# Table of minimum optical phonon frequency, Fermi velocity and mean nearest-neighbour distance for crystals that contain nickel

This table gives calculated minimum optical phonon frequency, Fermi velocity and mean nearest-neighbour distance for 9 crystals that contain nickel. The calculations used PBE and were run in SIESTA.

```
crystal,structure,min. optical phonon at Γ (cm⁻¹),mean Fermi velocity (×10⁵ m/s),mean nearest-neighbour distance (Å)
NiPtMo2,P2/m,56.9,4.3,2.679
Ni2W,I4/mmm,134.0,1.7,2.531
InNi2Sb,Heusler,84.0,4.6,2.776
NiW,R-3m,113.8,4.1,2.680
NiCuPt,half-Heusler,139.1,1.7,2.441
Co2NiIr,P4/mmm,123.5,2.5,2.516
NiPt2Ru,P4/mmm,97.6,2.5,2.706
Ni2RuGe,Heusler,185.4,1.9,2.539
AlNi2Ge,Heusler,125.7,7.0,2.527
```

Of the crystals listed, Ni2RuGe has the highest minimum optical phonon frequency, at 185.4 cm⁻¹, and NiPtMo2 has the lowest, at 56.9 cm⁻¹. There is a general tendency for the mean nearest-neighbour distance to be smaller when the minimum optical phonon frequency is higher. The tendency does not hold for Ni2RuGe and Co2NiIr: Ni2RuGe has the higher minimum optical phonon frequency of the two, 185.4 cm⁻¹ against 123.5 cm⁻¹, but its mean nearest-neighbour distance, 2.539 Å, is larger than that of Co2NiIr, 2.516 Å.